# Films that contain germanium compared by work function, surface energy and density of states near the Fermi level

The following values of the work function, surface energy and density of states near the Fermi level refer to 10 films that contain germanium and were obtained from r2SCAN calculations performed with the unnamed code.

```
crystal            crystal structure    film  work function (eV)  surface energy (J/m²)  DOS within 0.2 eV of the Fermi level (states/eV per atom)
NbGe2(11-20)                  P6_222   3.3 Å               4.411                   1.47                                                      0.345
BaAg2Ge2(100)                 I4/mmm   4.6 Å               3.342                   0.82                                                      0.668
ThGe2(110)                  I4_1/amd   4.3 Å               3.632                   0.98                                                      0.664
RhGe(001)                      P2_13  12.1 Å               4.552                   1.31                                                      0.514
TiNiGe2(010)                  Pmn2_1  11.8 Å               4.054                   1.16                                                      0.496
NiGe(001)                       Pnma   5.7 Å               4.503                   1.50                                                      0.512
LuNi2Ge2(100)                 I4/mmm   6.0 Å               4.425                   1.71                                                      0.588
WGe2(100)                     I4/mmm   5.0 Å               4.824                   1.79                                                      0.472
Si3Ge2SnC2(11-20)               P3m1   5.4 Å               4.820                   0.88                                                      0.308
YRh2Ge2(100)                  I4/mmm   6.1 Å               4.203                   1.77                                                      0.548
```

A tendency can be seen for the work function to be smaller in those crystals whose density of states near the Fermi level is higher. One departure from this pattern concerns RhGe(001) and NbGe2(11-20). The density of states near the Fermi level of RhGe(001) is higher (0.514 states/eV per atom against 0.345 states/eV per atom), while its work function is larger (4.552 eV against 4.411 eV). Another case of this kind concerns LuNi2Ge2(100) and TiNiGe2(010). The density of states near the Fermi level of LuNi2Ge2(100) is higher, at 0.588 states/eV per atom as opposed to 0.496 states/eV per atom, while its work function is larger, with 4.425 eV for LuNi2Ge2(100) and 4.054 eV for TiNiGe2(010). With 0.668 states/eV per atom, BaAg2Ge2(100) shows the highest density of states near the Fermi level of the set, while Si3Ge2SnC2(11-20), with 0.308 states/eV per atom, shows the lowest.